# Density of states near the Fermi level, work function and maximum atomic spin moment of films with (111) faces

The table below lists the density of states near the Fermi level, work function and maximum atomic spin moment of 8 films with (111) faces, calculated with r2SCAN in VASP 6.6.1. The geometries used here come from an earlier relaxation with PBE.

\begin{tabular}{lrrrrr}
\hline
crystal & crystal structure & film & DOS within 0.2 eV of the Fermi level (states/eV per atom) & work function (eV) & max. spin moment of an atom (μB) \\
\hline
Ni3Au3Pd2(111) & – & 8 Å, Au at the surface & 0.8 & 5.286 & 0.85 \\
Ni3Pd(111) & – & 8 Å, Ni at the surface & 1.0 & 4.681 & 0.91 \\
La2CeSn9(111) & – & 8 Å, La at the surface & 0.7 & 3.861 & 0.95 \\
CeY2Sn9(111) & – & 8 Å, Y at the surface & 0.7 & 4.046 & 0.97 \\
Fe3Pt2Os3(111) & – & 9 Å, Os at the surface & 0.9 & 5.571 & 3.04 \\
Fe3Pd(111) & Cu3Au type & 6.5 Å & 1.1 & 4.698 & 3.12 \\
Fe3Pt(111) & Cu3Au type & 4.3 Å & 0.9 & 4.843 & 3.19 \\
FePd3(111) & Cu3Au type & 9.0 Å & 0.6 & 4.918 & 3.53 \\
\hline
\end{tabular}

Of all entries, Fe3Pt2Os3(111) has the largest work function (5.571 eV) and La2CeSn9(111) the smallest (3.861 eV). Plotting the maximum atomic spin moment against the work function for these entries gives no recognizable trend. The 4 crystals that contain iron have a mean work function of 5.008 eV. The others have a mean of 4.468 eV.